We calculate the net spin moments per atom of 8 crystals of three elements with TPSS, running VASP 6.6.1, and collect the results in this table. All structures use geometries that PBE relaxed beforehand. The mean atomic mass does not come from the calculations. It follows directly from the formula.

<table>
<tr><th>crystal</th><th>structure</th><th>net moment per atom (μB)</th><th>mean atomic mass (u)</th></tr>
<tr><td>Ti2CrN3</td><td>Immm</td><td>0.31</td><td>31.6</td></tr>
<tr><td>NbFeO4</td><td>I-4m2</td><td>0.83</td><td>35.5</td></tr>
<tr><td>ZnCr2Se4</td><td>spinel</td><td>0.86</td><td>69.3</td></tr>
<tr><td>HfFe6Ge6</td><td>P6/mmm</td><td>0.90</td><td>73.0</td></tr>
<tr><td>ZrFe6Ge6</td><td>P6/mmm</td><td>0.92</td><td>66.3</td></tr>
<tr><td>TiFe6Ge6</td><td>P6/mmm</td><td>0.95</td><td>63.0</td></tr>
<tr><td>MnPd2Sb</td><td>Pm-3m</td><td>1.09</td><td>97.4</td></tr>
<tr><td>MnPd2Sb</td><td>Heusler</td><td>1.10</td><td>97.4</td></tr>
</table>

Ti2CrN3 shows the smallest net spin moment per atom (0.31 μB), while MnPd2Sb (Heusler) shows the largest (1.10 μB). As a rule, though not without exceptions, the net spin moment per atom is larger where the mean atomic mass is higher. Compare ZnCr2Se4 with TiFe6Ge6: ZnCr2Se4 has a higher mean atomic mass (69.3 u against 63.0 u), and still its net spin moment per atom is smaller (0.86 μB against 0.95 μB). The net spin moment per atom falls steadily as one element moves down its group: TiFe6Ge6 0.95 μB, ZrFe6Ge6 0.92 μB, HfFe6Ge6 0.90 μB.